## Calculated formation energy, volume per atom and band gap for a set of crystals of space group C2 that contain silver

Using PBEsol within VASP, we calculated the formation energy, volume per atom and band gap of 9 crystals of space group C2 that contain silver. The results are collected in the table.

<table>
<tr><th>crystal</th><th>formation energy (eV/atom)</th><th>volume per atom (Å³)</th><th>band gap (eV)</th></tr>
<tr><td>AlGaAg2Se2S2</td><td>−0.561</td><td>22.38</td><td>1.061</td></tr>
<tr><td>Zr2Zn2CuAg3Se8</td><td>−0.563</td><td>24.22</td><td>0.782</td></tr>
<tr><td>AlGa3Ag4Se8</td><td>−0.451</td><td>24.24</td><td>0.420</td></tr>
<tr><td>Ga2CuAgTe2S2</td><td>−0.345</td><td>23.62</td><td>0.305</td></tr>
<tr><td>Mg2Ag4GeSnSe8</td><td>−0.434</td><td>25.96</td><td>0.291</td></tr>
<tr><td>Al3Cu2Ag</td><td>−0.065</td><td>14.25</td><td>0.000</td></tr>
<tr><td>Cd2CuAg3Sn2Se8</td><td>−0.300</td><td>26.39</td><td>0.000</td></tr>
<tr><td>In8NiAg3</td><td>−0.068</td><td>20.76</td><td>0.000</td></tr>
<tr><td>LiAg3Pt2H4</td><td>−0.063</td><td>11.06</td><td>0.000</td></tr>
</table>

- In general, the band gap is smaller where the formation energy is higher, although the relation is not strict.
- One departure from the trend concerns AlGaAg2Se2S2 and Zr2Zn2CuAg3Se8: the formation energy of AlGaAg2Se2S2 is higher (−0.561 eV/atom versus −0.563 eV/atom), yet its band gap (1.061 eV) is larger than that of Zr2Zn2CuAg3Se8 (0.782 eV).
- The mean formation energy is −0.462 eV/atom for the 5 crystals that contain selenium and −0.135 eV/atom for all others.

The band gaps reported here, being computed with PBEsol, are likely to be smaller than measured ones. The present calculations do not address whether each of these crystals can be prepared, and certain of them are purely hypothetical.